8 films that contain oxygen are listed below with their minimum direct gap, electron affinity and ionisation energy. All values were calculated with PBE+D3(BJ) in GPAW 26.7.0. The structures used here were first relaxed with PBEsol.

```
crystal          crystal structure    film  minimum direct gap (eV)  electron affinity (eV)  ionisation energy (eV)
SiO2(110)                   rutile   5.9 Å                    4.226                    3.88                   8.101
MgSiO3(100)                   C2/m  20.7 Å                    3.399                    3.16                   6.526
MgPbO2(100)                 P4/nmm   4.0 Å                    1.856                    2.76                   4.601
GeSnO4(100)                P-42_1m   9.2 Å                    1.537                    6.21                   7.744
SnO2(100)                   rutile  11.9 Å                    1.348                    6.47                   7.820
SrBiSbO6(11-20)               P312   8.2 Å                    0.939                    5.85                   6.787
ZnO(10-10)                wurtzite  11.2 Å                    0.913                    4.86                   5.778
SrCaO2(11-20)                P-6m2   5.1 Å                    0.796                    1.63                   2.422
```

A higher ionisation energy mostly goes with a larger electron affinity in this table. SiO2(110) has a higher ionisation energy than GeSnO4(100) (8.101 eV against 7.744 eV). Its electron affinity is nevertheless smaller: 3.88 eV against 6.21 eV.